The table lists the band gap, ionisation energy and electron affinity of 7 films with (010) faces, calculated with PBEsol in PySCF.

| crystal | crystal structure | film | band gap (eV) | ionisation energy (eV) | electron affinity (eV) |
|---|---|---|---|---|---|
| BaCl2(010) | Pnma | 9.3 Å | 5.0 | 6.82 | 1.82 |
| Sb4Te3S3(010) | Cm | 8.2 Å | 0.8 | 4.92 | 4.08 |
| Ge2SnSe3(010) | Cm | 4.0 Å | 1.0 | 4.82 | 3.79 |
| Al3SbAs2(010) | Imm2 | 18.6 Å | 0.4 | 4.71 | 4.28 |
| Al2InSbAs2(010) | Imm2 | 4.2 Å | 1.0 | 4.64 | 3.69 |
| CdAs(010) | Pbca | 3.9 Å | 0.9 | 4.51 | 3.64 |
| SnPb5Se6(010) | C2/m | 12.9 Å | 0.5 | 4.28 | 3.77 |

Electron affinity and band gap tend to move in opposite directions, a larger electron affinity mostly paired with a smaller band gap. Compare Ge2SnSe3(010) with CdAs(010): electron affinity 3.79 eV against 3.64 eV, band gap 1.0 eV against 0.9 eV. The electron affinity of Ge2SnSe3(010) is larger, and still its band gap is larger.